# Crystals that contain calcium: calculated effective hole mass and minimum direct gap

The table below lists the effective hole mass and minimum direct gap of 10 crystals that contain calcium, calculated with PBE in CP2K 2026.2.

```
crystal              hole mass (mₑ)  minimum direct gap (eV)
CaTiO3 (Amm2)                   1.3                      2.9
CaLiP (P-62m)                   0.3                      1.5
CaZn3O4 (R3m)                   1.0                      1.0
CaZrAl2O6 (R32)                 1.0                      3.7
Sr7CaHf8O24 (Pm-3m)             1.2                      3.7
Ba3CaCl8 (Pm-3m)                1.4                      4.7
CaO (rock salt)                 0.8                      4.2
Ca2TiGeO6 (P4/mmm)              1.1                      2.4
SrCaPt3O8 (R3m)                 2.7                      0.9
BaCaYPO6 (F-43m)                1.4                      4.3
```

No clear trend links the minimum direct gap to the effective hole mass across this set. SrCaPt3O8 tops the table for effective hole mass with 2.7 mₑ, while CaLiP comes last with 0.3 mₑ.